Calculated effective electron mass and band gap of crystals that contain yttrium

The table lists the effective electron mass and band gap of 6 crystals that contain yttrium, calculated with r2SCAN+SOC in the unnamed plane-wave code. The crystal structures had been relaxed with r2SCAN before these calculations. Mean atomic masses were taken from the chemical formulas, not from the calculations.

| crystal | structure | mean atomic mass (u) | electron mass (mₑ) | band gap (eV) |
|---|---|---|---|---|
| Lu2YAlN4 | R3m | 65 | 0.24 | 0.562 |
| YSc2AlN4 | R3m | 33 | 0.30 | 0.591 |
| YSc2InN4 | I4/mmm | 44 | 0.36 | 1.028 |
| YAlGa2N4 | R3m | 39 | 0.39 | 1.257 |
| YSc2AlN4 | I4/mmm | 33 | 0.30 | 0.747 |
| YSc2GaN4 | I4/mmm | 38 | 0.34 | 0.880 |

Across the table, the band gap ranged from 0.562 eV for Lu2YAlN4 to 1.257 eV for YAlGa2N4. Crystals with a larger effective electron mass mostly had a larger band gap as well. Down one group of the periodic table, the band gap rose steadily: YSc2AlN4 (I4/mmm) 0.747 eV, YSc2GaN4 0.880 eV, YSc2InN4 1.028 eV.